I ran PBEsol+SOC calculations in VASP for 11 single layers and collected their ionisation energy, minimum direct gap and electron affinity in the table below. The structures were relaxed beforehand with PBEsol, not with the method used here.

```
crystal   ionisation energy (eV)  minimum direct gap (eV)  electron affinity (eV)
HfSnS4                      6.47                      0.9                     6.2
AuBr                        5.79                      0.4                     5.5
ZrSeS                       5.70                      0.4                     5.4
SnSeS                       6.14                      0.9                     5.3
HfSeS                       5.61                      0.5                     5.2
BaBi2Te4                    5.51                      0.6                     5.0
PbBi2Te4                    5.29                      0.5                     4.9
AgBr                        6.21                      1.6                     4.6
Al2SeS                      6.05                      2.6                     4.1
CuBr                        5.20                      1.6                     3.6
LiBr                        7.22                      5.2                     2.0
```

Averaged over the 4 crystals that contain bromine, the minimum direct gap is 2.2 eV. For the rest it is 0.9 eV. As a rule in this table, a larger minimum direct gap goes together with a smaller electron affinity. HfSnS4 and HfSeS go against this. HfSnS4 has the larger minimum direct gap of the two, 0.9 eV compared with 0.5 eV, but its electron affinity, 6.2 eV, is larger than the 5.2 eV of HfSeS.